Below are the formation energy, elastic constant C44, elastic constant C33 and elastic constant C13 of 16 crystals that contain gallium. All values come from PET-OMat-S calculations run in UPET.

```
crystal        structure  formation energy (eV/atom)  C44 (GPa)  C33 (GPa)  C13 (GPa)
Sc3Al2GaN6          P3m1                       −1.35       63.4        210      114.1
Sc4AlGa3N8          P3m1                       −1.18       58.7        228      107.9
AlGa2B3N6           P3m1                       −0.64      121.2        655       97.1
Y3Sc3GaN7            R3m                       −1.56       87.3        351       81.2
Al4GaIn7N12         P3m1                       −0.40       59.2        298       73.7
LaGa5Pt           P4/mmm                       −0.59       47.3        134       46.7
TiAl2GaSb2As2      P-4m2                       −0.20       19.7         71       44.5
Ga3InC3            P-6m2                        0.65       26.1        218       40.6
Ga5As4N              R3m                       −0.18       33.3        147       31.6
Ga2In3As3P2          R3m                       −0.24       26.8        112       29.3
Al2Ga3Sb2As3         R3m                       −0.25       29.4        112       27.3
AlGa4Sb2As3          R3m                       −0.23       29.4        110       25.0
AlGa6Sb7             R3m                       −0.14       26.7         96       21.1
Ga3In2Sb5            R3m                       −0.11       19.6         78       21.0
Ga3In4Sb6As          R3m                       −0.13       19.1         82       20.8
GaInBiSb             R3m                       −0.02       15.0         67       20.2
```

- The formation energy mostly decreases as the elastic constant C44 increases, with some exceptions.
- The tendency does not hold for Ga3InC3 and Ga3In4Sb6As. Although Ga3InC3 has a higher elastic constant C44 (26.1 GPa against 19.1 GPa), its formation energy is higher (0.65 eV/atom against −0.13 eV/atom).
- The comparison of Ga5As4N with Ga2In3As3P2 gives another exception. Although Ga5As4N has a higher elastic constant C44 (33.3 GPa versus 26.8 GPa), its formation energy is higher: −0.18 eV/atom against −0.24 eV/atom for Ga2In3As3P2.
- Ga3InC3 shows the highest formation energy in the table (0.65 eV/atom). The lowest formation energy belongs to Y3Sc3GaN7 (−1.56 eV/atom).
- Splitting the table, the 3 crystals that contain scandium give a mean formation energy of −1.36 eV/atom and the others a mean of −0.19 eV/atom.